Calculated elastic constant C13, longitudinal speed of sound and effective electron mass for crystals of four elements

We calculated elastic constant C13, longitudinal speed of sound and effective electron mass for 11 crystals of four elements with vdW-DF-cx in SIESTA 5.4.2, and the results are collected in the table below.

| crystal | C13 (GPa) | longitudinal speed of sound (km/s) | electron mass (mₑ) |
|---|---|---|---|
| AlCdSbSe (R3m) | 32.0 | 4.051 | 0.08 |
| MgZn4Se2S3 (R3m) | 37.5 | 4.804 | 0.15 |
| KLaSn2O6 (P4/mmm) | 83.0 | 6.519 | 0.17 |
| Sc2GaInSe6 (R3) | 51.1 | 4.355 | 0.25 |
| Sc2AlInN4 (P4/mmm) | 113.2 | 8.372 | 0.29 |
| KNaAl2Te4 (I422) | 11.2 | 3.224 | 0.30 |
| Al3CuP2Se2 (P-4m2) | 60.5 | 5.846 | 0.40 |
| ZnPbSeS (R3m) | 55.1 | 3.838 | 0.49 |
| Li2TaSbO6 (R3) | 89.3 | 6.412 | 0.68 |
| Ba2CuO2F (R-3m) | 37.9 | 3.567 | 0.90 |
| Sc2GaInS6 (R3) | 60.8 | 5.663 | 1.13 |

The highest longitudinal speed of sound in the table belongs to Sc2AlInN4, at 8.372 km/s, and the lowest to KNaAl2Te4, at 3.224 km/s. In most cases a higher elastic constant C13 goes along with a higher longitudinal speed of sound.

ZnPbSeS and MgZn4Se2S3 are a case where it does not hold. ZnPbSeS has 55.1 GPa for elastic constant C13 and MgZn4Se2S3 has 37.5 GPa, yet the longitudinal speed of sound of ZnPbSeS is lower, at 3.838 km/s against 4.804 km/s. The same kind of exception shows up for Ba2CuO2F and AlCdSbSe. Although Ba2CuO2F has the higher elastic constant C13 of the two (37.9 GPa vs. 32.0 GPa), its longitudinal speed of sound of 3.567 km/s is lower than the 4.051 km/s of AlCdSbSe. Taking the 3 crystals that contain indium as one group, their mean longitudinal speed of sound is 6.130 km/s, while the rest of the table averages 4.783 km/s. As usual with this kind of calculation, it is not clear that every crystal here can be made. Some exist only on paper.